Point defects in crystals that contain titanium: density of states near the Fermi level and distance to the site's neighbours

Each row is one of 7 point defects in crystals that contain titanium. The columns give the density of states near the Fermi level and distance to the site's neighbours. These are calculated values, obtained with PBEsol in VASP.

```
crystal     crystal structure                      defect  DOS within 0.4 eV of the Fermi level (states/eV per atom)  mean distance to neighbours (Å)
HfTiN2                  P-3m1                    16.7% Ta                                                        0.4                             2.20
Zr4HfTi2N7                 Cm                     7.14% C                                                        0.3                             2.22
Ti2CN                    R-3m                      25% Pb                                                        0.2                             2.63
Ti3Te2Se2                  Pm                      25% Br                                                        0.6                             2.67
Zr3Ti2Si3            P6_3/mcm  Hf-doped, cell of 32 atoms                                                        0.6                             2.74
Ti2AlN               P6_3/mmc  Zn-doped, cell of 32 atoms                                                        0.4                             2.89
TiMoTe4                     –             16.7% Bi, sheet                                                        0.7                             3.12
```

Among these crystals, the distance to the site's neighbours of TiMoTe4 with 16.7% Bi is largest, at 3.12 Å. The distance to the site's neighbours of HfTiN2 with 16.7% Ta is smallest, at 2.20 Å. As a rule of thumb, a larger distance to the site's neighbours comes with a higher density of states near the Fermi level in this table. Some crystals do not follow it. The trend does not hold for Ti2CN with 25% Pb and HfTiN2 with 16.7% Ta. Distance to the site's neighbours: 2.63 Å for Ti2CN with 25% Pb, 2.20 Å for HfTiN2 with 16.7% Ta. Density of states near the Fermi level: 0.2 states/eV per atom for Ti2CN with 25% Pb, 0.4 states/eV per atom for HfTiN2 with 16.7% Ta. So Ti2CN with 25% Pb has the larger distance to the site's neighbours, but its density of states near the Fermi level is lower. Likewise, Zn-doped Ti2AlN has a larger distance to the site's neighbours than Ti3Te2Se2 with 25% Br, 2.89 Å against 2.67 Å, but a lower density of states near the Fermi level, 0.4 states/eV per atom against 0.6 states/eV per atom. For the 4 crystals that contain nitrogen, the distance to the site's neighbours averages 2.49 Å. For the remaining crystals it averages 2.84 Å.